**Crystals that contain tin: computed Debye temperature and Young's modulus**

The Debye temperature and Young's modulus given below were computed for 6 crystals that contain tin at the optB88-vdW level, with VASP used for all runs.

| crystal | structure | elastic Debye temperature (K) | Young's modulus (GPa) |
|---|---|---|---|
| SiSn | wurtzite | 313.4 | 89 |
| CuPd2Sn | P4/mmm | 266.9 | 113 |
| AuPd2Sn | P4/mmm | 178.1 | 67 |
| SnO2 | rutile | 511.9 | 222 |
| Sn2TeSe | R-3m | 229.2 | 71 |
| YSn3 | Cu3Au type | 170.0 | 44 |

Where a crystal has a higher Debye temperature than another, its Young's modulus is in most cases higher as well. Exceptions exist, such as SiSn compared with CuPd2Sn. The Debye temperature of SiSn (313.4 K) is higher than that of CuPd2Sn (266.9 K), but its Young's modulus (89 GPa) is lower than 113 GPa. The lowest Young's modulus is obtained for YSn3 (44 GPa) and the highest Young's modulus for SnO2 (222 GPa).